Calculated values of density and mean nearest-neighbour distance across crystals of three elements

Below we give the density and mean nearest-neighbour distance for 9 crystals of three elements, as calculated with MACE-MPA-0+D3(BJ) in MACE 0.3.16.

| crystal | structure | density (g/cm³) | mean nearest-neighbour distance (Å) |
|---|---|---|---|
| BaTeS2 | P-42_1m | 5.1 | 2.684 |
| ScNbO4 | P-4m2 | 5.3 | 2.032 |
| MgAl2C2 | P-3m1 | 3.0 | 2.090 |
| LiNbS3 | R3c | 3.5 | 2.351 |
| Zr2GeO6 | C222 | 2.8 | 1.852 |
| Y3Si6N11 | P4bm | 4.2 | 1.816 |
| NaCoO2 | Pmmn | 4.6 | 1.999 |
| Sr2ZrO4 | Pbam | 5.2 | 2.231 |
| InAlN2 | Pmn2_1 | 5.5 | 1.944 |

With 2.684 Å, BaTeS2 reaches the largest mean nearest-neighbour distance of the set. Y3Si6N11 marks the other end with 1.816 Å. The entries do not reveal a consistent dependence of the mean nearest-neighbour distance on the density.